For 11 crystals that contain scandium, the minimum direct gap and density given here come from SCAN calculations run in VASP. Values of mean atomic mass come from the chemical formula rather than from the calculations.

\begin{tabular}{lrrrr}
\hline
crystal & structure & minimum direct gap (eV) & mean atomic mass (u) & density (g/cm³) \\
\hline
ScAl2N3 & P3m1 & 3.478 & 23.49 & 3.34 \\
MgScNO & P4/mmm & 1.253 & 24.82 & 3.91 \\
ScAlN2 & P4/mmm & 1.121 & 24.99 & 4.14 \\
LaScB2O6 & R-3 & 5.353 & 30.15 & 4.26 \\
ScN & rock salt & 1.280 & 29.48 & 4.32 \\
ScGaN2 & P-4m2 & 3.104 & 35.67 & 4.58 \\
LaScAl2O6 & P-3m1 & 4.176 & 33.38 & 4.71 \\
YScGa2N4 & I-4 & 3.103 & 41.17 & 5.01 \\
YScN2 & R-3m & 1.070 & 40.47 & 5.17 \\
Ba2ScNbO6 & Fm-3m & 3.124 & 50.85 & 6.00 \\
ScIn3N4 & Pm-3m & 1.128 & 55.68 & 7.51 \\
\hline
\end{tabular}

- The minimum direct gap of LaScB2O6, 5.353 eV, is the largest minimum direct gap listed, while that of YScN2, 1.070 eV, is the smallest minimum direct gap.
- No clear link between minimum direct gap and density appears among these crystals.
- ScAlN2 and ScIn3N4 nearly match in minimum direct gap, at 1.121 eV and 1.128 eV, while their densities of 4.14 g/cm³ and 7.51 g/cm³ are well apart.
- The mean minimum direct gap is 1.942 eV for the 8 crystals that contain nitrogen and 4.218 eV for all others.

Calculations of this kind do not show whether all of these crystals can be made. Some of them exist only on paper.